Calculated gap between filled and empty levels, maximum shift of a host atom and outward shift of the neighbours for point defects in crystals that contain tin

This table covers 7 point defects in crystals that contain tin. The columns give gap between filled and empty levels, maximum shift of a host atom and outward shift of the neighbours, calculated with PBE using VASP.

```
crystal     crystal structure                                               defect  gap between filled and empty levels (eV)  max. shift of a host atom (Å)  mean outward shift of neighbours (Å)
Si2Ge3SnN8                 Pm    Sn-on-Si antisite (site 2 of 2), cell of 28 atoms                                      1.90                           0.49                                 0.208
Si7Sn                   P-43m   Sn-on-Si antisite (next to 4 Si), cell of 32 atoms                                      0.19                           0.18                                 0.183
SnSe2                   Fd-3m                         Se vacancy, cell of 23 atoms                                      0.00                           0.40                                 0.163
SiGe3Sn2N8                 C2           Ge vacancy (site 1 of 2), cell of 27 atoms                                      0.02                           0.29                                 0.029
Si2GeSnO8                  C2            O vacancy (site 2 of 4), cell of 23 atoms                                      3.35                           0.48                                -0.059
Si3GeSn2N8               Imm2                  Si-on-Sn antisite, cell of 28 atoms                                      1.49                           0.18                                -0.172
SnSeS                    Imma  Sn vacancy (next to 4 S and 2 Se), cell of 23 atoms                                      0.45                           0.84                                -0.224
```

The maximum shift of a host atom and the outward shift of the neighbours show no clear relation in this table. Of all entries, the Sn-on-Si antisite in Si2Ge3SnN8 has the largest outward shift of the neighbours (0.208 Å). The Sn vacancy in SnSeS has the smallest (-0.224 Å).